**Calculated density and lattice parameter c of crystals of space group P3m1 that contain oxygen**

Each row of the table is one of 9 crystals of space group P3m1 that contain oxygen. The columns give the density and lattice parameter c. All entries were obtained with PW91 in VASP.

```
crystal      density (g/cm³)  c (Å)
BaSiCO                  4.94  6.427
LaAlO3                  5.17  6.339
BaGeCO                  5.47  6.589
LaAgSO                  5.48  5.859
BaSnCO                  5.58  6.649
Ba3SrTaNbO9             6.33  7.758
ZrHfSiO6                7.19  8.171
ZrHfVO6                 7.43  8.566
ZrHfSnO6                8.04  9.040
```

The table shows a tendency. A higher density usually comes with a larger lattice parameter c. LaAgSO and BaSiCO go against this tendency. LaAgSO has the higher density, 5.48 g/cm³ against 4.94 g/cm³. Yet its lattice parameter c is smaller, 5.859 Å against 6.427 Å. The density ranges from 4.94 g/cm³ for BaSiCO to 8.04 g/cm³ for ZrHfSnO6. The density increases at every step of the series BaSiCO 4.94 g/cm³, BaGeCO 5.47 g/cm³, BaSnCO 5.58 g/cm³. Only one element is replaced, each time by the next one down its group.